## Computed formation energy and mean nearest-neighbour distance across crystals that contain gallium

We ran PET-MAD-S 1.6 calculations in UPET for 13 crystals that contain gallium, and the table shows the resulting formation energy and mean nearest-neighbour distance. Unlike the other columns, the mean atomic mass is worked out from the formula alone.

```
crystal        structure  formation energy (eV/atom)  mean nearest-neighbour distance (Å)  mean atomic mass (u)
Ga3InN4             P3m1                       -0.48                                1.964                 47.50
NaLi3Ga4S8           P-4                       -1.19                                2.341                 36.20
AlGaIn2S6             Cm                       -0.86                                2.384                 51.87
Ga2In2SbN3            Pm                       -0.06                                2.041                 66.61
Y2ScGaN4            P2/m                       -1.51                                2.264                 43.56
AlGa4N5              I-4                       -0.87                                1.918                 37.59
AlGa3SbP3           Amm2                       -0.40                                2.403                 56.35
Ga4Sb3As            P3m1                       -0.25                                2.579                 89.89
GaIn2SbP2           I4mm                        0.06                                2.616                 80.51
Ga2In2AsP3            Pm                       -0.38                                2.435                 67.12
GaIn3P4             Pmm2                       -0.40                                2.461                 67.26
AlGa4In2AuSb8         Cm                       -0.16                                2.675                106.66
GaAlN2              R-3m                       -0.83                                2.047                 31.18
```

The largest mean nearest-neighbour distance in this set belongs to AlGa4In2AuSb8 (2.675 Å). The smallest belongs to AlGa4N5 (1.918 Å). As a rule of thumb for this set, the larger the mean nearest-neighbour distance, the higher the mean atomic mass, with some exceptions.

One exception is NaLi3Ga4S8. Its mean nearest-neighbour distance is larger than that of Ga3InN4 (2.341 Å against 1.964 Å), yet its mean atomic mass is lower (36.20 u against 47.50 u). AlGaIn2S6 and Ga2In2SbN3 also go against the tendency: AlGaIn2S6 has the larger mean nearest-neighbour distance of the two (2.384 Å against 2.041 Å), yet its mean atomic mass is lower (51.87 u against 66.61 u). Ga2In2SbN3 and GaAlN2 have nearly the same mean nearest-neighbour distance (2.041 Å and 2.047 Å), but their mean atomic masses clearly differ: 66.61 u against 31.18 u.